## Crystals that contain tantalum and their net spin moments per atom

I calculated the net spin moments per atom of 6 crystals that contain tantalum with vdW-DF, running SIESTA 5.4.2, and set out the values in the table below. The atomic positions and cell shapes are those obtained by an earlier relaxation with PBE. The mean atomic mass in the table is not a result of the calculations. It follows directly from the chemical formula.

```
crystal           net moment per atom (μB)  mean atomic mass (u)
TaCrSe4 (Cmmm)                        0.47                 91.47
Hf2Ta3MnSb2 (Pm)                      0.12                149.79
TaVSe4 (Cmmm)                         0.29                 91.30
HfTa3Mn2Sb2 (Pm)                      0.36                134.34
TaFeSe4 (Cmmm)                        0.31                 92.11
Ta3Mn3Sb2 (Pmm2)                      0.71                118.90
```

I have looked for a pattern linking net spin moment per atom and mean atomic mass in these data and found none that is clear.